# Calculated density and volume per atom of crystals that contain chromium

All of the numbers in the following table come from calculations with PBEsol, run in the unnamed code. They give the density and volume per atom of 15 crystals that contain chromium. These results do not tell us whether all of the crystals can really be made. Some of them have so far appeared only in calculations.

```
crystal            density (g/cm³)  volume per atom (Å³)
CrWMoTeS12 (P4)              3.418                 25.63
TaNbCr4 (P6_3mc)             9.880                 13.50
V8Cr (I4/mmm)                6.665                 12.72
CrAlWC (P6_3mc)              9.501                 12.01
CrSbO3 (R3c)                 6.272                 11.74
Ta2CrWN2 (P4mm)             15.017                 11.53
TaCrO4 (I4_1md)              7.660                 10.73
Zr3CrMo2N6 (P3m1)            7.782                 10.70
MnCr2O4 (spinel)             5.068                 10.44
Ta2CrC3 (Immm)              12.080                 10.31
Cr2CoO4 (spinel)             5.403                  9.96
Ta5Cr2WN8 (C2/m)            13.656                  9.91
CrMoC2 (P4/mmm)              7.571                  9.43
CrMo3N4 (P-3m1)              8.769                  9.37
Ti3CrN4 (C2/m)               5.787                  9.03
```

If we sort the table by density, Ta2CrWN2 comes out on top with 15.017 g/cm³, and CrWMoTeS12 sits at the bottom with 3.418 g/cm³. If we compare the density with the volume per atom, no clear pattern appears in these data. The link between these quantities is simple. Density is the mean atomic mass divided by the volume per atom, and if we work in u and Å³, multiplying by 1.6605 gives the value in g/cm³. The mean density is 11.659 g/cm³ for the 5 crystals that contain tantalum and 6.624 g/cm³ for the crystals that remain.